Minimum direct gaps across a set of crystals of three elements

The table below lists the calculated minimum direct gaps of 7 crystals of three elements, obtained with PBE+D4 in VASP. We used crystal structures relaxed earlier with PBEsol. Note on the columns: the mean atomic mass is derived from the formula, not from the calculations.

```
crystal,minimum direct gap (eV),mean atomic mass (u)
Mg3ZnO4 (P3m1),2.2,25
MgZnO2 (P4/mmm),2.9,30
MgZn3S4 (Pm),2.4,44
CsNa3S2 (C2/m),2.0,44
Cd4SiS6 (Cc),1.6,61
MgCdTe2 (R3m),1.4,98
BaAl2Te4 (I422),1.7,100
```

There is a general trend for the mean atomic mass to be lower where the minimum direct gap is larger. Still, there are departures from the trend, such as MgZnO2 and Mg3ZnO4. Here MgZnO2 has the larger minimum direct gap, at 2.9 eV against 2.2 eV, while its mean atomic mass is higher, at 30 u against 25 u. Taken as a group, the 3 crystals that contain zinc show a mean minimum direct gap of 2.5 eV. For the remaining crystals the mean is 1.7 eV. Among these crystals, MgZnO2 has the largest minimum direct gap at 2.9 eV, while MgCdTe2 has the smallest at 1.4 eV.